### Calculated change in volume per atom and distance to the site's neighbours of point defects in crystals that contain zinc

This table holds the change in volume per atom and distance to the site's neighbours for 11 point defects in crystals that contain zinc. None of it is measured: the numbers were computed with r2SCAN+D3(BJ), using the unnamed plane-wave code.

| crystal | crystal structure | defect | change in volume (%) | mean distance to neighbours (Å) |
|---|---|---|---|---|
| ZnCuAgSnTe4 | I-4 | In-doped, cell of 32 atoms | −0.51 | 2.7950 |
| ZnS | P6_3mc | 25% In | 10.49 | 2.6589 |
| ZnSnAs2 | I-42d | In-doped, cell of 32 atoms | 2.54 | 2.6269 |
| Zn4BeTe2Se3 | Imm2 | Al-doped, cell of 30 atoms | 1.20 | 2.5509 |
| ZrZnN2 | P3m1 | Ge-doped, cell of 36 atoms | 3.07 | 2.5257 |
| ZnSiP2 | I-42d | 10% Sn | 1.79 | 2.4712 |
| Zn3CdS4 | P3m1 | Ga-doped, cell of 32 atoms | −0.43 | 2.4281 |
| Zn2In2S5 | R3m | Ga-doped, cell of 36 atoms | 1.32 | 2.3837 |
| Cu2ZnSnS4 | I-42m | Ru-doped, cell of 32 atoms | 1.01 | 2.3536 |
| BaZn2O3 | Immm | 5.56% In | 1.77 | 2.1316 |
| Mg3Zn5O8 | Cm | Al-doped, cell of 32 atoms | 0.07 | 1.7916 |

Knowing the distance to the site's neighbours of a crystal here does not tell you much about its change in volume per atom. The change in volume per atom ranges from −0.51 % for In-doped ZnCuAgSnTe4 up to 10.49 % for ZnS with 25% In. The distance to the site's neighbours barely differs between ZnS with 25% In (2.6589 Å) and In-doped ZnSnAs2 (2.6269 Å). The change in volume per atom does: 10.49 % against 2.54 %.